The table lists density, bulk modulus and elastic constant C11 for 17 crystals of space group P-6m2, calculated with PET-OMat-S in UPET.

```
crystal,density (g/cm³),bulk modulus (GPa),C11 (GPa)
Cu2AgSb,8.133,86,97.06
SiSn,4.366,53,102.75
NiCuSn2,8.158,90,121.14
Mn3Pd,9.166,30,135.89
In2CoNiCu2,8.992,118,155.42
CdNi6Hg2Pb3,11.270,91,157.14
Mn6InSn,8.297,108,163.50
ScVInC,5.867,103,199.26
Ni4HgGe,10.726,158,213.78
Co3NiCu3Hg,10.376,149,225.98
AlGaIn2O6,6.029,174,268.11
Co5Cu3,8.993,167,281.80
AlCo6W,10.251,193,319.31
Ni2Ru2SiGe,9.267,220,340.84
Ta6AlSiC4,12.480,232,385.32
Ru6WMo,12.873,257,392.06
Ti2Ta2VN5,9.546,294,563.98
```

The bulk modulus spans from 30 GPa for Mn3Pd to 294 GPa for Ti2Ta2VN5. A higher elastic constant C11 mostly goes with a higher bulk modulus. Compared with Cu2AgSb, Mn3Pd has a higher elastic constant C11 (135.89 GPa, 97.06 GPa) and still a lower bulk modulus (30 GPa, 86 GPa). Averaged over the 3 crystals that contain tin, the bulk modulus is 84 GPa. For the rest it is 162 GPa.